Each row of the table corresponds to one of 11 crystals of space group Pa-3 and gives its lattice parameter a, density, elastic constant C11 and bulk modulus. The values were calculated with PET-OMat-S using UPET.

| crystal | a (Å) | density (g/cm³) | C11 (GPa) | bulk modulus (GPa) |
|---|---|---|---|---|
| GeO2 | 4.7677 | 6.413 | 414 | 231.1 |
| RuO2 | 4.8780 | 7.615 | 450 | 267.2 |
| SnS2 | 6.3983 | 4.636 | 89 | 71.1 |
| PdP2 | 5.7592 | 5.854 | 290 | 139.6 |
| RuSe2 | 5.9968 | 7.978 | 301 | 139.8 |
| AlSb | 7.6028 | 4.496 | 78 | 45.5 |
| RuTe2 | 6.4537 | 8.804 | 237 | 112.5 |
| RuS2 | 5.6503 | 6.082 | 390 | 163.5 |
| GaP | 6.7495 | 4.351 | 142 | 70.8 |
| PtP2 | 5.7465 | 8.997 | 377 | 164.6 |
| SnO2 | 5.1749 | 7.224 | 311 | 187.9 |

Among the crystals listed, the highest elastic constant C11 belongs to RuO2 (450 GPa) and the lowest elastic constant C11 to AlSb (78 GPa). Looking at the bulk modulus and the elastic constant C11 side by side, the two tend to increase together: a higher bulk modulus mostly comes with a higher elastic constant C11. An example that runs the other way is SnO2, whose bulk modulus of 187.9 GPa is higher than the 163.5 GPa of RuS2, while its elastic constant C11, 311 GPa, is lower than the 390 GPa found for RuS2. The mean elastic constant C11 is 392 GPa among the 3 crystals that contain oxygen and 238 GPa among the rest.